Below are 10 crystals that contain oxygen. The volume per atom and density shown for them are rigid-ion Morse results from LAMMPS 22 Jul 2025.

| crystal | structure | volume per atom (Å³) | density (g/cm³) |
|---|---|---|---|
| Li4MgZnSiGeO8 | Pm | 10.62 | 3.38 |
| Ca2ZrSnO6 | Fm-3m | 13.48 | 4.76 |
| GeO2 | Fd-3m | 20.80 | 2.78 |
| Sr2ZrSnO6 | C2/m | 13.74 | 5.81 |
| GeO2 | fluorite | 8.94 | 6.48 |
| CaZnO2 | I4_1/amd | 11.57 | 4.93 |
| SiGeSn2O8 | Pmmn | 10.42 | 6.19 |
| TiSiO4 | P4_122 | 19.98 | 1.94 |
| Sr2CaZr2O7 | I4mm | 14.88 | 4.74 |
| Ti4GeSnO12 | C222 | 19.53 | 2.71 |

In the table, GeO2 (Fd-3m) has the largest volume per atom. That value is 20.80 Å³. At the other end sits GeO2 (fluorite), with 8.94 Å³. Put the density next to the volume per atom. Where the density is higher, the volume per atom is mostly smaller. Not every pair follows this. For Sr2ZrSnO6, the density is 5.81 g/cm³, above the 3.38 g/cm³ of Li4MgZnSiGeO8. But the volume per atom of Sr2ZrSnO6 is 13.74 Å³, which is larger than the 10.62 Å³ of Li4MgZnSiGeO8. Here Sr2ZrSnO6 beats Li4MgZnSiGeO8 in density. Its volume per atom is larger, so that cannot be it. Its atoms are heavier, at 48.1 u on average against 21.6 u. Since density is mean atomic mass over volume per atom, that settles it.